### Table of elastic constant C12 and band gap, crystals of space group P4mm that contain nitrogen

Here are elastic constant C12 and band gap of 12 crystals of space group P4mm that contain nitrogen. Every number comes from a PBEsol calculation in VASP 6.6.1.

| crystal | C12 (GPa) | band gap (eV) |
|---|---|---|
| SrMg2N2 | 14.18 | 1.158 |
| ScAl2GaN4 | 44.88 | 0.648 |
| ScAl2InN4 | 59.96 | 0.518 |
| CaNbNO2 | 63.95 | 1.541 |
| YScIn2N4 | 73.83 | 0.527 |
| Y2ScInN4 | 76.55 | 0.330 |
| YSc2InN4 | 79.90 | 0.308 |
| Zr2Nb2CN | 157.82 | 0.000 |
| Nb2Si2CN | 172.19 | 0.000 |
| Ti2TaWN2 | 187.75 | 0.000 |
| Nb2W2CN | 192.36 | 0.000 |
| Nb2Cr2CN | 230.11 | 0.000 |

Elastic constant C12 and band gap run against each other here: a higher elastic constant C12 mostly comes with a smaller band gap. Compare CaNbNO2 with ScAl2GaN4: elastic constant C12 63.95 GPa against 44.88 GPa, so CaNbNO2 has the higher elastic constant C12. Its band gap, 1.541 eV, is still larger than the 0.648 eV of ScAl2GaN4. Splitting the table, the 4 crystals that contain carbon average 0.000 eV in band gap, against 0.629 eV for all others.

Expect the PBEsol band gaps to be smaller than experiment, as is usual for this method.